Calculation setup: MACE-MPA-0, code MACE. The table gives volume per atom, longitudinal speed of sound and transverse speed of sound for 10 crystals of space group Cm.

| crystal | volume per atom (Å³) | longitudinal speed of sound (km/s) | transverse speed of sound (km/s) |
|---|---|---|---|
| B6Sb5As | 17.80 | 5.731 | 3.1 |
| YAlGaN3 | 13.03 | 6.979 | 3.7 |
| Al2GaIn2P5 | 22.99 | 6.035 | 3.2 |
| Ta4Nb2C3 | 13.99 | 5.795 | 2.9 |
| Al2InAs3 | 25.32 | 4.999 | 2.6 |
| AlGaPN | 15.37 | 6.605 | 3.5 |
| Zr3Ti3CrN7 | 10.70 | 7.857 | 4.3 |
| Bi2Sb2Te4SeS | 33.52 | 2.106 | 1.3 |
| TaNb3VN5 | 10.57 | 7.832 | 4.0 |
| MgCu5O6 | 11.72 | 5.351 | 1.8 |

As longitudinal speed of sound goes up, volume per atom mostly goes down: entries with a higher longitudinal speed of sound usually show a smaller volume per atom. Al2GaIn2P5 and MgCu5O6 do not fit the tendency. The longitudinal speed of sound of Al2GaIn2P5 is higher (6.035 km/s against 5.351 km/s), while its volume per atom is larger (22.99 Å³ against 11.72 Å³). The volume per atom of Bi2Sb2Te4SeS is the largest in the set (33.52 Å³), and that of TaNb3VN5 is the smallest (10.57 Å³).